Calculated volume per atom, net spin moment per atom and formation energy across crystals that contain lanthanum

Using VASP 6.6.1 with PBE, we calculated the volume per atom, net spin moment per atom and formation energy of 17 crystals that contain lanthanum, and the results are collected in the table. Values of mean atomic mass follow from the formula alone.

| crystal | structure | mean atomic mass (u) | volume per atom (Å³) | net moment per atom (μB) | formation energy (eV/atom) |
|---|---|---|---|---|---|
| La2AlRuO6 | R-3 | 50 | 11.91 | 0.10 | -2.70 |
| NaLaRu2O6 | Fm-3m | 46 | 12.07 | 0.33 | -1.64 |
| LaFe9Si4 | I4/mcm | 54 | 12.70 | 0.79 | -0.39 |
| LaTiO3 | P3m1 | 47 | 13.50 | 0.20 | -2.89 |
| LaCr9Ge4 | I4/mcm | 64 | 14.39 | 0.00 | -0.06 |
| La2Mn5B2 | R-3m | 64 | 14.52 | 1.15 | -0.05 |
| LaGaFe5 | Pnma | 70 | 15.04 | 1.49 | -0.03 |
| La2Ni2Cu4P5 | I4/mmm | 62 | 15.47 | 0.00 | -0.71 |
| La2Ni5Si4 | Fmmm | 62 | 16.01 | 0.00 | -0.67 |
| LaCr2P2 | Pmmn | 61 | 17.75 | 0.00 | -0.63 |
| LaAl4Co | Pmma | 51 | 18.24 | 0.00 | -0.52 |
| LaY3Mn4Si4 | P4mm | 61 | 19.12 | 0.00 | -0.56 |
| La2AlFe2Sn | Pnma | 89 | 21.57 | 0.00 | -0.21 |
| La2CoOs2 | Cmce | 143 | 21.76 | 0.00 | -0.09 |
| La2InFeNi | Pbam | 101 | 23.47 | 0.00 | -0.28 |
| LaFeSe3 | R3m | 86 | 24.00 | 0.00 | -0.89 |
| La2MnSn4 | Cmmm | 115 | 26.87 | 0.55 | -0.33 |

Values of formation energy range from -2.89 eV/atom for LaTiO3 up to -0.03 eV/atom for LaGaFe5. Sorting by mean atomic mass shows a tendency: the higher the mean atomic mass, the higher the formation energy, with some departures. LaFeSe3 and LaFe9Si4 run against this tendency: LaFeSe3 has the higher mean atomic mass of the two (86 u against 54 u), yet its formation energy is lower (-0.89 eV/atom against -0.39 eV/atom). Close in mean atomic mass, at 50 u and 51 u, the crystals La2AlRuO6 and LaAl4Co still differ markedly in formation energy, with -2.70 eV/atom and -0.52 eV/atom.